**Crystals of space group Pm-3m that contain nitrogen and their lattice parameter a and elastic constant C12**

Listed below are 12 crystals of space group Pm-3m that contain nitrogen together with their lattice parameter a and elastic constant C12. These values were obtained from calculations with PBEsol performed in Quantum ESPRESSO 7.5.

```
crystal	a (Å)	C12 (GPa)
InNi3N	3.82	149.6
Ti3InN	4.15	154.6
Nb4N	4.25	212.1
Sc3AlN4	4.39	115.6
Sc3TlN	4.42	56.0
AlIn3N4	4.53	137.8
GaCd3N	4.54	65.0
GaIn3N4	4.56	133.8
Zr3HfCN3	4.57	109.2
ScIn3N4	4.60	129.6
Ca3BiN	4.84	26.1
Sr3BiN	5.17	19.8
```

A tendency was apparent for the lattice parameter a to be smaller in crystals whose elastic constant C12 was higher. This did not hold for ScIn3N4 and Sc3TlN. The elastic constant C12 of ScIn3N4, 129.6 GPa, exceeded that of Sc3TlN, 56.0 GPa, but the lattice parameter a of ScIn3N4 was larger, at 4.60 Å against 4.42 Å. The lattice parameter a was largest for Sr3BiN, at 5.17 Å, and smallest for InNi3N, at 3.82 Å.